# Crystals of space group P4/mmm: c-axis product of resistivity and mean free path, longitudinal speed of sound and Drude plasma energy

What follows are calculated c-axis product of resistivity and mean free path, longitudinal speed of sound and Drude plasma energy for 12 crystals of space group P4/mmm. I did the calculations in VASP at the PBEsol level.

```
crystal   c-axis product of resistivity and mean free path (×10⁻¹⁶ Ω m²)  longitudinal speed of sound (km/s)  Drude plasma energy (eV)
MnPt                                                                 6.6                                4.38                      6.01
PtIr                                                                 3.6                                4.88                      8.64
NiRuGe2                                                             13.6                                5.12                      5.26
ZrTaAl2                                                             11.6                                5.36                      5.31
Ti2CuRu                                                              7.9                                5.91                      4.31
Ti3AlCu2                                                            21.6                                6.00                      4.39
NiRuSi4                                                             19.2                                6.58                      5.12
NbCo2Rh                                                              8.6                                6.68                      4.85
AlNi                                                                 7.3                                6.78                      7.24
TiAl2Cu                                                              9.7                                6.97                      4.51
Zr2CN                                                               10.6                                8.37                      6.09
Ti2CN                                                                8.9                               10.35                      5.89
```

I can't find any clear relation between c-axis product of resistivity and mean free path and longitudinal speed of sound in this table.